**Gallium-doped crystals that contain palladium: change in volume per atom, distance to the site's neighbours and substitution energy**

We calculate the change in volume per atom, distance to the site's neighbours and substitution energy of 10 gallium-doped crystals that contain palladium with PBEsol, using the unnamed plane-wave code, and collect the results in the table below.

| crystal | crystal structure | defect | change in volume (%) | mean distance to neighbours (Å) | substitution energy (eV) |
|---|---|---|---|---|---|
| Co3PdSi4 | R3 | Ga-doped, cell of 32 atoms | 2.48 | 2.642 | 3.261 |
| PdPtSi2 | Pmc2_1 | Ga-doped, cell of 32 atoms | 0.61 | 2.677 | 2.655 |
| CePd2Si2 | I4/mmm | Ga-doped, −1.6% biaxial strain in the (001) plane, cell of 25 atoms | 0.59 | 2.489 | 0.684 |
| Pd2Si | P-62m | Ga-doped, cell of 27 atoms | 0.57 | 2.624 | 0.207 |
| InPd3 | I4/mmm | Ga-doped, cell of 32 atoms | -0.97 | 2.761 | 0.000 |
| LaYZn5Pd5 | P3m1 | Ga-doped, cell of 36 atoms | 0.26 | 2.657 | -0.210 |
| NiPdSiGe | Pmn2_1 | Ga-doped, cell of 32 atoms | -0.16 | 2.577 | -0.275 |
| ScPd6Sb | P4/mmm | Ga-doped, cell of 32 atoms | -1.06 | 2.768 | -0.344 |
| PdPtSiGe | P2_1/m | Ga-doped, cell of 32 atoms | -0.29 | 2.659 | -0.538 |
| Fe2CoPd | P4/mmm | Ga-doped, cell of 32 atoms | 0.37 | 2.645 | -1.060 |

At the top of the range for change in volume per atom stands Ga-doped Co3PdSi4 with 2.48 %. At the bottom stands Ga-doped ScPd6Sb with -1.06 %. Crystals with a higher substitution energy mostly have a larger change in volume per atom as well.

One departure is seen for Ga-doped InPd3, whose substitution energy of 0.000 eV is higher than the -1.060 eV of Ga-doped Fe2CoPd, while its change in volume per atom of -0.97 % is smaller than the 0.37 % of Ga-doped Fe2CoPd. The 6 crystals that contain silicon have a mean change in volume per atom of 0.63 %, the others one of -0.35 %. The defect energies assume neutral defects and atoms exchanged with the pure elements.